Distance to the site's neighbours and change in volume per atom computed for point defects in crystals that contain zirconium

We used VASP with r2SCAN+rVV10 to calculate the distance to the site's neighbours and change in volume per atom of 9 point defects in crystals that contain zirconium, and the table summarizes what came out.

| crystal | crystal structure | defect | mean distance to neighbours (Å) | change in volume (%) |
|---|---|---|---|---|
| ZrHf2Se3S3 | P3m1 | Sb-doped, cell of 36 atoms | 2.95 | 0.73 |
| ZrHfS4 | P-3m1 | As-doped, cell of 24 atoms | 2.70 | -0.50 |
| Zr3Hf2N5 | C2/m | 20% C | 2.27 | 1.77 |
| Zr2HfCN2 | P-3m1 | S-doped, cell of 24 atoms | 2.47 | 2.95 |
| ZrN | I4/mmm | 25% C, −0.75% biaxial strain in the (001) plane | 2.28 | 1.11 |
| ZrCl3 | P6_3/mcm | 25% Hf, +1.6% biaxial strain in the (0001) plane | 2.50 | -0.23 |
| ZrWTeSe3 | P-3m1 | 16.7% In | 2.76 | -0.26 |
| Zr | Cmcm | 12.5% Ca, −1.5% biaxial strain in the (10-10) plane | 3.23 | 2.34 |
| K2ZrWO6 | P4/mmm | Sb-doped, cell of 40 atoms | 1.99 | -2.09 |

- Across the table, the change in volume per atom ranges from -2.09 % for Sb-doped K2ZrWO6 to 2.95 % for S-doped Zr2HfCN2.
- We see no clear connection between the change in volume per atom and the distance to the site's neighbours among these crystals.
- Averaged over the 3 crystals that contain nitrogen, the change in volume per atom is 1.94 %, whereas the remaining crystals average 0.00 %.